**Films with (010) faces and their calculated electron affinity and band gap**

The table below lists the electron affinity and band gap of 10 films with (010) faces, calculated at the PBE+D3(BJ) level with GPAW. Prior to these calculations, all structures were relaxed with PBE.

```
crystal           crystal structure    film  electron affinity (eV)  band gap (eV)
Ga6As5P(010)                     Cm   6.1 Å                    4.71          0.401
Hg3TeSe2(010)                  Imm2  13.6 Å                    4.89          0.253
BiSb3Te3Se3(010)                 Cm   4.2 Å                    3.16          1.523
SnSiO4(010)                    Cmmm   9.8 Å                    5.71          1.145
Li2AgBr3(010)                  C2/m  18.0 Å                    3.30          2.438
NaBiS2(010)                    Fdd2   8.8 Å                    3.78          1.221
Cu2ICl(010)                  Pmc2_1   7.0 Å                    2.72          1.659
ZnSiN2(010)                  Pna2_1   9.5 Å                    3.63          2.418
GeSnO4(010)                P2_12_12   7.7 Å                    6.03          1.145
B2AsN(010)                     C2/m   5.3 Å                    4.79          0.296
```

The band gap tends to decrease as the electron affinity increases, so that crystals whose electron affinity is larger mostly show a smaller band gap. For GeSnO4(010) and B2AsN(010) the tendency does not hold. With 6.03 eV, the electron affinity of GeSnO4(010) is larger than the 4.79 eV of B2AsN(010), yet its band gap, 1.145 eV, is larger than 0.296 eV. Another case of this kind is Li2AgBr3(010), whose electron affinity of 3.30 eV exceeds the 2.72 eV of Cu2ICl(010), yet whose band gap of 2.438 eV is larger than the corresponding 1.659 eV. The largest band gap in the table is found for Li2AgBr3(010), at 2.438 eV, and the smallest for Hg3TeSe2(010), at 0.253 eV.